Crystals that contain hafnium: minimum direct gap, maximum zone-centre phonon frequency without LO shift, refractive index and volume per atom

For 6 crystals that contain hafnium, the table gives the minimum direct gap, maximum zone-centre phonon frequency without LO shift, refractive index and volume per atom as calculated with PBEsol in VASP 6.6.1.

```
crystal    structure  minimum direct gap (eV)  max. phonon at Γ, no LO shift (cm⁻¹)  long-wavelength refractive index  volume per atom (Å³)
HfSiO4          Pmmm                     1.89                                952.00                               2.1                 10.34
Hf2SiSnO8      I-4m2                     3.47                                943.01                               2.1                 11.83
HfSiO4       P-42_1m                     3.06                                872.80                               2.1                 10.01
Sr2HfSiO6      Fm-3m                     4.29                                853.45                               2.1                 11.49
MgHf2O5         Cmcm                     4.84                                741.32                               1.9                 13.06
La2MgHfO6        R-3                     4.54                                715.07                               2.2                 12.82
```

MgHf2O5 has the largest volume per atom in the table, 13.06 Å³, and HfSiO4 (P-42_1m) has the smallest volume per atom, 10.01 Å³. On the whole, the crystals with the larger minimum direct gap also have the larger volume per atom. Compare HfSiO4 (P-42_1m) and HfSiO4 (Pmmm). The minimum direct gap of HfSiO4 (P-42_1m) is larger, 3.06 eV against 1.89 eV, but its volume per atom is smaller: 10.01 Å³ against 10.34 Å³.